### Data set: band gap and volume per atom of crystals of four elements

The table below covers 8 crystals of four elements and gives the band gap and volume per atom of each. LDA calculations in SIESTA supply every value. LDA usually gives volumes slightly smaller than measured ones, and so densities slightly too high.

```json
[
  {"crystal": "HfTi3V2N6 (Pmm2)", "band gap (eV)": 0.00, "volume per atom (Å³)": 9.3},
  {"crystal": "K3LiNb4O12 (R3m)", "band gap (eV)": 1.90, "volume per atom (Å³)": 12.4},
  {"crystal": "Y2GaInN4 (P2/m)", "band gap (eV)": 1.67, "volume per atom (Å³)": 12.5},
  {"crystal": "SrTaNO2 (P4mm)", "band gap (eV)": 0.64, "volume per atom (Å³)": 12.9},
  {"crystal": "Sc2Al3In3N8 (Cmm2)", "band gap (eV)": 1.88, "volume per atom (Å³)": 12.9},
  {"crystal": "ZrCdSeO2 (P4/mmm)", "band gap (eV)": 0.00, "volume per atom (Å³)": 17.6},
  {"crystal": "LiMg2GaS4 (I-42m)", "band gap (eV)": 3.18, "volume per atom (Å³)": 20.9},
  {"crystal": "Mg2CdHg2Te5 (I-4m2)", "band gap (eV)": 0.64, "volume per atom (Å³)": 33.6}
]
```

The volume per atom varies without any clear dependence on the band gap.